# Crystals that contain copper: calculated Debye temperature, formation energy and mean nearest-neighbour distance

We report the Debye temperature, formation energy and mean nearest-neighbour distance of 11 crystals that contain copper, calculated at the SevenNet-0 level with SevenNet. Unlike the other columns, the mean atomic mass is determined by the formula and not by calculation.

```
crystal      structure  mean atomic mass (u)  elastic Debye temperature (K)  formation energy (eV/atom)  mean nearest-neighbour distance (Å)
CuAgSn2          P-3m1                   102                            144                      -0.012                                2.707
CuPb3Te2Se2         Pm                   137                            146                      -0.339                                2.781
Ta3Cu2          I4/mmm                   134                            177                       0.025                                2.711
CuSn2O3           Cmm2                    58                            181                      -1.054                                2.047
Al2CuPt             Cm                    78                            243                      -0.643                                2.537
NiCu2Sn           Amm2                    76                            245                      -0.079                                2.599
NiCuPt2          P-6m2                   128                            264                      -0.071                                2.672
NiCuIr2          P-6m2                   127                            280                       0.115                                2.549
Fe2Co5Cu3         P3m1                    60                            320                       0.066                                2.463
Co2CuPd           P4mm                    72                            336                       0.040                                2.497
AlInCu2O4         R-3m                    42                            375                      -1.542                                1.919
```

In broad terms, the Debye temperature tends to be lower where the mean nearest-neighbour distance is larger. One exception is NiCuIr2 relative to CuSn2O3. The mean nearest-neighbour distance is 2.549 Å for NiCuIr2 and 2.047 Å for CuSn2O3, but the Debye temperature of NiCuIr2, 280 K, is higher than the 181 K of CuSn2O3.

AlInCu2O4 shows the highest Debye temperature of the set (375 K). At the other end lies CuAgSn2, with 144 K. The mean Debye temperature is 190 K for the 3 crystals that contain tin and 268 K for all others.